For 8 crystals that contain nitrogen, the band gap and refractive index were calculated with r2SCAN+D3(BJ) using the unnamed plane-wave code, and the results are gathered in the following table. Before these calculations were carried out, the crystal structures had been relaxed with a different method, r2SCAN. The column of mean atomic masses stands apart from the rest, as these values follow from the formula rather than from the calculations.

```
crystal         mean atomic mass (u)  band gap (eV)  long-wavelength refractive index
Si3N4 (P6_3/m)                    20            5.0                              2.00
ScAl2GaN4 (Pm)                    28            3.7                              2.26
SiGeN2O (P2_1)                    29            4.5                              1.87
Ti3GeN4O2 (P1)                    30            2.6                              2.25
TiGeN2O (Cc)                      33            3.0                              2.14
SiGe3N4O2 (P1)                    33            3.9                              1.91
TiGe3N4O2 (P1)                    35            3.3                              2.05
InAlN2 (Cm)                       42            1.6                              2.36
```

As a rough tendency, rather than a strict rule, the band gap is smaller for those crystals whose refractive index is higher. The comparison between ScAl2GaN4 and TiGeN2O does not fit this picture. The refractive index of ScAl2GaN4 is 2.26, higher than the 2.14 of TiGeN2O, but the band gap of ScAl2GaN4 is larger, at 3.7 eV compared with 3.0 eV.

The 3 crystals that contain silicon have a mean refractive index of 1.93, while the remaining ones have a mean of 2.21. The highest refractive index in the table is found for InAlN2, namely 2.36, and the lowest for SiGeN2O, namely 1.87.